I ran PBE calculations in VASP on 13 point defects in crystals that contain zinc, and the table below collects their distance to the site's neighbours and change in volume per atom.

| crystal | crystal structure | defect | mean distance to neighbours (Å) | change in volume (%) |
|---|---|---|---|---|
| Mg3Zn5O8 | Imm2 | La-doped, cell of 32 atoms | 2.2747 | 4.75 |
| Zn2CdSe3 | P3m1 | Te-doped, cell of 24 atoms | 2.6420 | 1.93 |
| ZnSiN2 | Pna2_1 | 12.5% Ga | 1.9276 | 1.81 |
| Zn3CdHg2Se6 | Cm | 11.1% Al | 2.4791 | 1.22 |
| Mg4Zn3O7 | R-3m | 11.1% Al | 1.9733 | 0.52 |
| ZnCdSe2 | P3m1 | 6.25% As | 2.4638 | -0.17 |
| Zn3CdO4 | P3m1 | 6.25% N | 1.9760 | -0.19 |
| MgZnSe2 | P6_3mc | 12.5% Cu | 2.4700 | -0.59 |
| Zn2Pt | antifluorite | Cu-doped, cell of 24 atoms | 2.5558 | -0.75 |
| Zn4Te2SeS | P3m1 | B-doped, cell of 32 atoms | 2.2646 | -1.57 |
| Li4Zn4AsP3 | P-43m | C-doped, cell of 48 atoms | 2.2457 | -3.13 |
| ZnTe | zinc blende | 12.5% As | 2.4499 | -3.30 |
| CdZnS2 | P3m1 | 25% N | 2.2240 | -10.24 |

Across this table, knowing the change in volume per atom says little about the distance to the site's neighbours. For the 3 entries that contain oxygen, the mean change in volume per atom comes to 1.69 %. For the others it is -1.48 %. Of all entries, La-doped Mg3Zn5O8 shows the largest change in volume per atom, 4.75 %. At the other end is CdZnS2 with 25% N, with -10.24 %.